### Results for crystals that contain cobalt: longitudinal speed of sound, elastic constant C12 and transverse speed of sound

Each row gives longitudinal speed of sound, elastic constant C12 and transverse speed of sound for one of 14 crystals that contain cobalt. The values come from PBEsol calculations in VASP.

```
crystal     structure  longitudinal speed of sound (km/s)  C12 (GPa)  transverse speed of sound (km/s)
VCoSi    half-Heusler                               7.771        140                             4.347
NbCoSi   half-Heusler                               7.236        133                             4.063
V6CoRh           Pm-3                               7.090        132                             3.860
LuCo3B2        P6/mmm                               6.456        109                             3.703
NbCoGe   half-Heusler                               6.391        127                             3.566
NbCoRu2        P4/mmm                               6.500        222                             3.496
CoNiRu           P3m1                               6.342        190                             3.451
CoNiCu           I4mm                               5.924         84                             3.151
Ga2CoRu       Heusler                               5.877        158                             3.128
Fe2CoGe         F-43m                               6.147        196                             3.100
InCo        CsCl type                               4.747        133                             2.358
CoCu2Ag         P-6m2                               4.881        147                             2.356
CoCuSn2         P-3m1                               4.548         99                             2.341
Co2NCl          P-4m2                               5.490         41                             2.333
```

Of all crystals listed, VCoSi has the highest longitudinal speed of sound (7.771 km/s) and CoCuSn2 the lowest (4.548 km/s). The longitudinal speed of sound and the transverse speed of sound tend to increase together in this table. Compare Co2NCl with InCo. The longitudinal speed of sound is 5.490 km/s for Co2NCl and 4.747 km/s for InCo. The transverse speed of sound is 2.333 km/s for Co2NCl and 2.358 km/s for InCo, so Co2NCl has the lower transverse speed of sound despite its higher longitudinal speed of sound.